Using UPET with PET-OMat-S, the mean nearest-neighbour distance and surface energy were calculated for 9 films with (100) faces that contain palladium, and the results are gathered in the table.

```
crystal          crystal structure    film  mean nearest-neighbour distance (Å)  surface energy (J/m²)
Co3NiPd2O6(100)               C2/m   7.1 Å                               1.9117                    0.9
ZnAl4Pd(100)                  I422   9.3 Å                               2.5524                    0.9
Lu2Pd2Pb(100)               P4/mbm  11.5 Å                               2.8724                    1.0
Pd2SiGe(100)                Pmn2_1   6.9 Å                               2.4342                    1.1
NiPdSiGe(100)               Pmn2_1   3.5 Å                               2.2746                    1.1
Au3Pd2(100)                   C2/m  12.1 Å                               2.7999                    1.2
ThPd2Si2(100)               I4/mmm   6.3 Å                               2.5623                    1.5
CoPd(100)                     Pmmn   4.0 Å                               2.4324                    1.8
FeCoPd(100)                   I4mm   4.2 Å                               2.4214                    1.9
```

We find no consistent pattern linking the mean nearest-neighbour distance to the surface energy in this table. The 3 crystals that contain cobalt have a mean surface energy of 1.5 J/m², compared with 1.1 J/m² for the rest. Although Pd2SiGe(100) and FeCoPd(100) are almost identical in mean nearest-neighbour distance (2.4342 Å versus 2.4214 Å), they differ noticeably in surface energy (1.1 J/m² versus 1.9 J/m²).